### Calculated substitution energy, change in volume per atom and distance to the site's neighbours of point defects in crystals that contain indium

For 12 point defects in crystals that contain indium, the table gives substitution energy, change in volume per atom and distance to the site's neighbours. The values come from PBEsol calculations that I run in the unnamed code.

| crystal | crystal structure | defect | substitution energy (eV) | change in volume (%) | mean distance to neighbours (Å) |
|---|---|---|---|---|---|
| Ga4In2Sb3P3 | Pmm2 | Cd-doped, cell of 24 atoms | 0.15 | -1.2 | 2.685 |
| ScInSe2 | R3m | P-doped, cell of 28 atoms | 1.39 | -1.0 | 2.630 |
| GaIn3P4 | Amm2 | Fe-doped, cell of 32 atoms | 1.83 | -0.8 | 2.313 |
| In2Pt | antifluorite | Cd-doped, cell of 24 atoms | 0.33 | -0.1 | 2.791 |
| AlGa2InO6 | Cm | Co-doped, cell of 30 atoms | 3.36 | 0.1 | 1.857 |
| Ba2In2O5 | Ima2 | Cd-doped, cell of 36 atoms | 2.46 | 0.2 | 2.267 |
| Hf2InN | P6_3/mmc | Zr-doped, cell of 32 atoms | -0.19 | 0.2 | 2.267 |
| InAgSe2 | R-3m | Cl-doped, cell of 52 atoms | -0.92 | 0.3 | 2.882 |
| Al3Ga2InAs3P3 | Cm | Si-doped, cell of 36 atoms | 1.92 | 0.6 | 2.433 |
| InRh | CsCl type | Pb-doped, cell of 32 atoms | 1.43 | 0.8 | 2.771 |
| NbInO4 | P2/c | Cd-doped, cell of 24 atoms | 3.06 | 1.3 | 2.243 |
| La2Al3In | Pmm2 | Ge-doped, cell of 24 atoms | -0.46 | 3.7 | 2.556 |

The change in volume per atom tells you little about the distance to the site's neighbours here. The two show no clear link in this table. Of all the crystals here, Ge-doped La2Al3In comes out with the largest change in volume per atom (3.7 %), while Cd-doped Ga4In2Sb3P3 has the smallest (-1.2 %). The crystals that contain aluminium (3 of them) have a mean change in volume per atom of 1.5 %, the others one of 0.0 %.

The defect energies are for neutral defects, with atoms exchanged with the pure elements.